Worked example: the transverse speed of sound and mean nearest-neighbour distance of crystals that contain palladium

Here we look at 14 crystals that contain palladium. Their transverse speed of sound and mean nearest-neighbour distance, as listed below, are results of calculations with PBEsol, performed in Quantum ESPRESSO.

```
crystal      structure  transverse speed of sound (km/s)  mean nearest-neighbour distance (Å)
Zn2Cu3Pd         P-3m1                              1.91                                2.465
LiIn2Pd        Heusler                              1.98                                2.817
Pd3Pt       Cu3Au type                              2.05                                2.746
ZnPdF6             R-3                              2.35                                1.940
PdSi2           I4/mcm                              2.44                                2.447
TiPdSn    half-Heusler                              2.60                                2.654
PdAs2             Pa-3                              2.64                                2.460
AlPd         CsCl type                              2.66                                2.636
PdIr            P4/mmm                              2.77                                2.716
PdRh            P4/mmm                              2.89                                2.705
PdSi              Pnma                              2.94                                2.431
LaAl3Pd2        P6/mmm                              2.97                                2.723
Li2PdO2           Immm                              3.07                                1.949
TiPdSi    half-Heusler                              3.19                                2.516
```

Of the crystals in the table, TiPdSi has the highest transverse speed of sound, 3.19 km/s, and Zn2Cu3Pd has the lowest, 1.91 km/s. We find no clear connection between mean nearest-neighbour distance and transverse speed of sound among these crystals. A similar mean nearest-neighbour distance does not imply a similar transverse speed of sound, as Zn2Cu3Pd (2.465 Å, 1.91 km/s) and PdSi (2.431 Å, 2.94 km/s) show.